Copper-doped crystals: distance to the site's neighbours, maximum gap near the Fermi level and change in volume per atom

The following distance to the site's neighbours, maximum gap near the Fermi level and change in volume per atom of 16 copper-doped crystals come from calculations I ran in the unnamed code with PBE.

```json
[
  {"crystal": "MgBe3O4", "crystal structure": "I-42m", "defect": "Cu-doped, cell of 64 atoms", "mean distance to neighbours (Å)": 1.936, "max. gap near the Fermi level (eV)": 4.059, "change in volume (%)": -0.078},
  {"crystal": "La4MgS6O", "crystal structure": "P6_3mc", "defect": "Cu-doped, cell of 48 atoms", "mean distance to neighbours (Å)": 2.734, "max. gap near the Fermi level (eV)": 2.544, "change in volume (%)": -0.296},
  {"crystal": "MgZn5S6", "crystal structure": "Cm", "defect": "Cu-doped, cell of 36 atoms", "mean distance to neighbours (Å)": 2.318, "max. gap near the Fermi level (eV)": 1.905, "change in volume (%)": -0.569},
  {"crystal": "Mg4ZnO5", "crystal structure": "R-3m", "defect": "Cu-doped, cell of 40 atoms", "mean distance to neighbours (Å)": 2.168, "max. gap near the Fermi level (eV)": 1.724, "change in volume (%)": 0.006},
  {"crystal": "MgCdS2", "crystal structure": "P3m1", "defect": "Cu-doped, cell of 36 atoms", "mean distance to neighbours (Å)": 2.339, "max. gap near the Fermi level (eV)": 1.574, "change in volume (%)": -1.914},
  {"crystal": "Mg4CdO5", "crystal structure": "I4/m", "defect": "Cu-doped, cell of 40 atoms", "mean distance to neighbours (Å)": 2.188, "max. gap near the Fermi level (eV)": 1.325, "change in volume (%)": -2.013},
  {"crystal": "Zn2Al3InO8", "crystal structure": "Cm", "defect": "Cu-doped, cell of 28 atoms", "mean distance to neighbours (Å)": 1.984, "max. gap near the Fermi level (eV)": 1.168, "change in volume (%)": -0.138},
  {"crystal": "MgZnO2", "crystal structure": "P-4m2", "defect": "Cu-doped, cell of 32 atoms", "mean distance to neighbours (Å)": 2.014, "max. gap near the Fermi level (eV)": 1.068, "change in volume (%)": -0.104},
  {"crystal": "Zn2CdTe3", "crystal structure": "P3m1", "defect": "Cu-doped, cell of 24 atoms", "mean distance to neighbours (Å)": 2.615, "max. gap near the Fermi level (eV)": 0.698, "change in volume (%)": -1.419},
  {"crystal": "MgZn2O3", "crystal structure": "P3m1", "defect": "Cu-doped, cell of 36 atoms", "mean distance to neighbours (Å)": 2.006, "max. gap near the Fermi level (eV)": 0.631, "change in volume (%)": -0.042},
  {"crystal": "ZnCdSeS", "crystal structure": "P3m1", "defect": "Cu-doped, cell of 36 atoms", "mean distance to neighbours (Å)": 2.409, "max. gap near the Fermi level (eV)": 0.605, "change in volume (%)": -1.064},
  {"crystal": "CdHg2Te3", "crystal structure": "C2", "defect": "Cu-doped, cell of 24 atoms", "mean distance to neighbours (Å)": 2.536, "max. gap near the Fermi level (eV)": 0.568, "change in volume (%)": -3.872},
  {"crystal": "NaZnP", "crystal structure": "P4/nmm", "defect": "Cu-doped, +3% biaxial strain in the (001) plane, cell of 24 atoms", "mean distance to neighbours (Å)": 2.515, "max. gap near the Fermi level (eV)": 0.558, "change in volume (%)": -0.212},
  {"crystal": "MgZn3O4", "crystal structure": "Cm", "defect": "Cu-doped, cell of 32 atoms", "mean distance to neighbours (Å)": 2.010, "max. gap near the Fermi level (eV)": 0.400, "change in volume (%)": -0.036},
  {"crystal": "Ti2MnNiO6", "crystal structure": "R3", "defect": "Cu-doped, cell of 40 atoms", "mean distance to neighbours (Å)": 2.214, "max. gap near the Fermi level (eV)": 0.346, "change in volume (%)": -0.115},
  {"crystal": "ZnCd3Te2Se2", "crystal structure": "P3m1", "defect": "Cu-doped, cell of 32 atoms", "mean distance to neighbours (Å)": 2.563, "max. gap near the Fermi level (eV)": 0.265, "change in volume (%)": -1.037}
]
```

- Where the change in volume per atom is larger, the distance to the site's neighbours tends to be smaller.
- Cu-doped La4MgS6O and Cu-doped Mg4CdO5 go against this: Cu-doped La4MgS6O has the larger change in volume per atom of the two (−0.296 % against −2.013 %), yet its distance to the site's neighbours is larger (2.734 Å against 2.188 Å).
- I find a mean distance to the site's neighbours of 2.571 Å for the 3 crystals that contain tellurium and of 2.218 Å for the remainder.
- The distance to the site's neighbours is largest for Cu-doped La4MgS6O and smallest for Cu-doped MgBe3O4.